**Phosphorus-doped crystals and their substitution energy, maximum gap near the Fermi level, distance to the site's neighbours and change in volume per atom**

Below, 11 phosphorus-doped crystals are compared by their substitution energy, maximum gap near the Fermi level, distance to the site's neighbours and change in volume per atom. Every entry is a calculated result, obtained with r2SCAN+D3(BJ)-ATM in the unnamed code.

| crystal | crystal structure | defect | substitution energy (eV) | max. gap near the Fermi level (eV) | mean distance to neighbours (Å) | change in volume (%) |
|---|---|---|---|---|---|---|
| GeBiTe3 | P-31m | P-doped, cell of 30 atoms | 1.2 | 0.624 | 2.304 | −3.277 |
| Sb2TeSe2 | R3m | P-doped, cell of 35 atoms | 1.3 | 0.496 | 2.860 | −1.203 |
| W2SeS3 | P3m1 | P-doped, cell of 24 atoms | 1.8 | 0.847 | 2.419 | −0.896 |
| Cd3SeS2 | Cm | P-doped, cell of 36 atoms | 2.4 | 1.212 | 2.500 | −0.717 |
| SiC | zinc blende | P-doped, cell of 54 atoms | 1.6 | 1.662 | 1.823 | −0.487 |
| GaAs | zinc blende | P-doped, cell of 32 atoms | 2.9 | 0.299 | 2.518 | 0.954 |
| MgO | I4/mmm | P-doped, +0.8% biaxial strain in the (001) plane, cell of 54 atoms | 10.0 | 3.397 | 2.319 | 2.102 |
| LaCO | C2/m | P-doped, cell of 24 atoms | 1.3 | 1.552 | 1.617 | 2.464 |
| LiTaO3 | R3c | P-doped, cell of 40 atoms | 7.9 | 1.185 | 2.416 | 4.122 |
| LiNbO2 | P6_3/mmc | P-doped, cell of 32 atoms | 6.5 | 1.469 | 2.314 | 5.474 |
| GeO2 | Pbcn | P-doped, cell of 24 atoms | 7.4 | 1.193 | 2.044 | 10.875 |

The substitution energy and the change in volume per atom tend to increase together. The tendency does not hold for P-doped Cd3SeS2 and P-doped LaCO: P-doped Cd3SeS2 has the higher substitution energy, 2.4 eV against 1.3 eV, but a smaller change in volume per atom, −0.717 % against 2.464 %. P-doped MgO and P-doped LiNbO2 form a second exception. P-doped MgO has the higher substitution energy of the two, at 10.0 eV against 6.5 eV. Its change in volume per atom, however, is smaller than that of P-doped LiNbO2, at 2.102 % against 5.474 %. The substitution energy ranges from 1.2 eV for P-doped GeBiTe3 to 10.0 eV for P-doped MgO. All defects are taken as neutral. The energies are given for atoms exchanged with the pure elements.